### Band gap, electron affinity, ionisation energy and surface energy of films with (11-20) faces

This table covers 10 films with (11-20) faces. Their band gap, electron affinity, ionisation energy and surface energy were calculated in SIESTA at the PBE level.

| crystal | crystal structure | film | band gap (eV) | electron affinity (eV) | ionisation energy (eV) | surface energy (J/m²) |
|---|---|---|---|---|---|---|
| MgZnCdO3(11-20) | P3m1 | 9.4 Å | 0.9 | 3.9 | 4.80 | 1.6 |
| Al2InN3(11-20) | P3m1 | 8.1 Å | 1.1 | 4.0 | 5.04 | 1.6 |
| Al2In3P5(11-20) | R3m | 4.1 Å | 2.1 | 3.5 | 5.58 | 0.5 |
| Mg2SeS(11-20) | P3m1 | 10.4 Å | 3.1 | 3.0 | 6.16 | 0.5 |
| AlGa2In2As5(11-20) | R3m | 8.4 Å | 1.2 | 3.8 | 4.98 | 0.5 |
| AlIn2SbAs2(11-20) | P3m1 | 6.6 Å | 0.5 | 4.4 | 4.90 | 0.5 |
| PtTeS(11-20) | P3m1 | 3.8 Å | 0.7 | 4.0 | 4.72 | 0.4 |
| In2SbP(11-20) | R3m | 4.4 Å | 1.6 | 3.5 | 5.01 | 0.3 |
| CdHg2Te2S(11-20) | P3m1 | 6.8 Å | 1.3 | 3.9 | 5.23 | 0.2 |
| GaAuTe2(11-20) | R3m | 9.1 Å | 0.8 | 4.2 | 5.01 | 0.1 |

Looking across the table, band gap and ionisation energy mostly move together, a larger band gap usually meaning a higher ionisation energy. Compare AlGa2In2As5(11-20) and GaAuTe2(11-20): AlGa2In2As5(11-20) has the larger band gap, 1.2 eV against 0.8 eV, yet its ionisation energy of 4.98 eV is lower than the 5.01 eV found for GaAuTe2(11-20).